The table summarizes the formation energy and volume per atom computed for 10 crystals of space group Imm2, using the MACE-MPA-0 method as implemented in MACE 0.3.16.

| crystal | formation energy (eV/atom) | volume per atom (Å³) |
|---|---|---|
| Cu2GeTe3 | -0.12 | 27.8 |
| Co3PtRuSi10 | -0.44 | 14.0 |
| Si2N2O | -1.71 | 12.5 |
| Hf2TaC | -0.15 | 16.5 |
| PtGe3Se2S2 | -0.13 | 20.5 |
| KLaSb | -0.53 | 35.5 |
| HfIn2Cu2SnO8 | -1.65 | 13.3 |
| Mg3CdSn2O8 | -2.19 | 12.6 |
| PtRu3 | 0.05 | 14.2 |
| LaAl2BiO6 | -2.83 | 11.3 |

A broad positive correlation between volume per atom and formation energy is observed, with a larger volume per atom mostly going together with a higher formation energy. An exception is provided by KLaSb and PtRu3: KLaSb has the larger volume per atom (35.5 Å³ against 14.2 Å³), yet its formation energy is lower (-0.53 eV/atom against 0.05 eV/atom). Averaged over the 4 crystals that contain oxygen, the formation energy amounts to -2.09 eV/atom. The average over the rest of the table is -0.22 eV/atom.